Computed mean nearest-neighbour distance and density for crystals of space group P3m1

Below are 7 crystals of space group P3m1. The mean nearest-neighbour distance and density shown for them are LDA results from CP2K.

| crystal | mean nearest-neighbour distance (Å) | density (g/cm³) |
|---|---|---|
| Si11C | 2.215 | 2.47 |
| LaAlAsP | 2.532 | 4.10 |
| Ga3SbAsP | 2.418 | 5.22 |
| Zn2TeS | 2.382 | 5.27 |
| Zn2GeTe3 | 2.642 | 5.40 |
| Y5AsTe3Se3 | 2.847 | 5.78 |
| InSn | 3.243 | 7.61 |

The density and the mean nearest-neighbour distance tend to move together. A higher density usually comes with a larger mean nearest-neighbour distance. There can be exceptions. Not every pair follows this. For Zn2TeS, the density is 5.27 g/cm³, above the 4.10 g/cm³ of LaAlAsP. But the mean nearest-neighbour distance of Zn2TeS is 2.382 Å, which is smaller than the 2.532 Å of LaAlAsP. In the table, InSn has the largest mean nearest-neighbour distance. That value is 3.243 Å. At the other end sits Si11C, with 2.215 Å.